## Crystals that contain chlorine and their calculated volume per atom and density

For this numerical experiment the volume per atom and density of 9 crystals that contain chlorine were calculated with PBE, using VASP, and the results are collected in the following table. Unlike the other columns, the mean atomic mass was not calculated but derived from the formula of each crystal.

```
crystal     structure  mean atomic mass (u)  volume per atom (Å³)  density (g/cm³)
InTe2Cl          R-3m                 101.4                 29.95            5.620
CdCl           P4/mmm                  73.9                 27.82            4.412
Ge2Cl           P-3m1                  60.2                 28.99            3.451
WCl3F2           P4mm                  54.7                 19.08            4.760
ZnCl      zinc blende                  50.4                 29.32            2.855
LaAl4Cl3       P6/mmm                  44.1                 38.85            1.887
NaCl           I4_1md                  29.2                 23.33            2.080
LiCl        CsCl type                  21.2                 17.39            2.024
Li5Cl3         P4/mmm                  17.6                 19.14            1.530
```

At the upper end of the density values stands InTe2Cl with 5.620 g/cm³, and at the lower end stands Li5Cl3 with 1.530 g/cm³. Crystals with a higher mean atomic mass tend to have a higher density as well, although the trend is not strict. Not all crystals follow the trend, as CdCl and WCl3F2 show. The mean atomic mass is higher for CdCl (73.9 u versus 54.7 u), but the density of CdCl, 4.412 g/cm³, is lower than that of WCl3F2, 4.760 g/cm³. The lower density of CdCl compared with WCl3F2 comes despite its heavier atoms. It follows from the volume per atom, which is 27.82 Å³ for CdCl and only 19.08 Å³ for WCl3F2, and since density is mass over volume per atom, this is the whole explanation.